Overview of crystals that contain gallium with calculated volume per atom, band gap and density

The values in this table come from r2SCAN+D4 calculations in VASP and cover the volume per atom, band gap and density of 12 crystals that contain gallium. The mean atomic mass in the table follows from the formula and is not a calculated result.

| crystal | structure | mean atomic mass (u) | volume per atom (Å³) | band gap (eV) | density (g/cm³) |
|---|---|---|---|---|---|
| Ga2Au | antifluorite | 112 | 18.66 | 0.00 | 10.0 |
| Ga2AsN | P-4m2 | 57 | 16.31 | 0.00 | 5.8 |
| Al7GaN8 | Pmm2 | 23 | 10.45 | 3.79 | 3.7 |
| GaTe | rock salt | 99 | 24.73 | 0.00 | 6.6 |
| GaB7N8 | Imm2 | 16 | 9.77 | 1.59 | 2.7 |
| AlGa2N3 | P3m1 | 35 | 10.99 | 2.84 | 5.2 |
| Ga4Sb3P | P-43m | 84 | 26.12 | 0.22 | 5.4 |
| GaS | rock salt | 51 | 17.48 | 0.00 | 4.8 |
| GaInTeSe | Pm | 98 | 30.13 | 0.62 | 5.4 |
| GaP | wurtzite | 50 | 20.01 | 1.76 | 4.2 |
| Ga2SbN | P-4m2 | 69 | 18.67 | 0.00 | 6.1 |
| GaS | R-3m | 51 | 21.77 | 2.06 | 3.9 |

Where the band gap is larger, the density is mostly lower. Counter to this tendency, the density of AlGa2N3 (5.2 g/cm³) is higher than that of GaB7N8 (2.7 g/cm³), even though the band gap of AlGa2N3 is larger (2.84 eV vs 1.59 eV).